Crystals of space group I4/mmm and their c-axis Drude plasma energy, density, c-axis product of resistivity and mean free path and volume per atom

The table holds calculated c-axis Drude plasma energy, density, c-axis product of resistivity and mean free path and volume per atom. It covers 16 crystals of space group I4/mmm. The calculations used r2SCAN in the unnamed plane-wave code.

```
crystal,c-axis Drude plasma energy (eV),density (g/cm³),c-axis product of resistivity and mean free path (×10⁻¹⁶ Ω m²),volume per atom (Å³)
Cu2Ru,4.0,10.28,18.1,12.3
Sc2PC2,5.5,3.78,12.7,12.7
Cu2Pt,6.8,13.99,10.3,12.7
Sc2AlC2,4.3,3.40,10.5,13.8
YNi2P2,4.6,6.40,12.7,13.9
LuRu2Si2,5.4,8.93,10.0,16.1
YIr2Si2,5.5,10.73,11.9,16.4
Nb2V,6.5,7.96,6.0,16.5
Ag3Pd,7.7,10.76,9.9,16.6
HfAl3,4.8,6.33,15.8,17.0
LaRu2Si2,5.4,7.38,10.3,17.9
Si3Sn,13.0,4.69,5.1,18.0
Ag3Sn,6.7,9.73,12.1,18.9
BaRu2P2,2.6,6.69,34.6,19.9
LiCd2P2,6.8,4.64,7.3,21.0
Zr3In,2.4,7.16,32.4,22.5
```

The c-axis product of resistivity and mean free path ranges from 5.1 ×10⁻¹⁶ Ω m² for Si3Sn to 34.6 ×10⁻¹⁶ Ω m² for BaRu2P2. As a rule, the c-axis Drude plasma energy is lower where the c-axis product of resistivity and mean free path is larger. The rule is not strict. Compare Ag3Sn and LuRu2Si2. The c-axis product of resistivity and mean free path of Ag3Sn is larger: 12.1 ×10⁻¹⁶ Ω m² against 10.0 ×10⁻¹⁶ Ω m². But its c-axis Drude plasma energy is higher: 6.7 eV against 5.4 eV.